**Density of states near the Fermi level and Fermi velocity results for crystals of space group P-4m2**

Calculations with r2SCAN+rVV10 in VASP 6.6.1 were carried out for 7 crystals of space group P-4m2. The table lists the resulting density of states near the Fermi level and Fermi velocity. The mean atomic mass column was taken from the formula, not from the calculations.

| crystal | mean atomic mass (u) | DOS within 0.2 eV of the Fermi level (states/eV per atom) | mean Fermi velocity (×10⁵ m/s) |
|---|---|---|---|
| GeSnPb2 | 151.44 | 0.168 | 6.73 |
| HfTaC2 | 95.87 | 0.303 | 6.42 |
| ZnFeSe2 | 69.79 | 0.370 | 2.35 |
| FeNiSe2 | 68.12 | 0.777 | 2.91 |
| MnFeSe2 | 67.18 | 0.470 | 3.63 |
| ZrSiGe2 | 66.14 | 0.360 | 3.34 |
| Cu2NF | 40.02 | 0.312 | 3.63 |

The highest density of states near the Fermi level in the table belonged to FeNiSe2, at 0.777 states/eV per atom, and the lowest to GeSnPb2, at 0.168 states/eV per atom. In most cases, the crystals with the higher Fermi velocity showed the lower density of states near the Fermi level. Against the tendency, MnFeSe2 shows a higher Fermi velocity than ZrSiGe2 (3.63 ×10⁵ m/s vs. 3.34 ×10⁵ m/s), while its density of states near the Fermi level is higher (0.470 states/eV per atom vs. 0.360 states/eV per atom). The mean density of states near the Fermi level was 0.539 states/eV per atom among the 3 crystals that contain selenium and 0.286 states/eV per atom among the rest.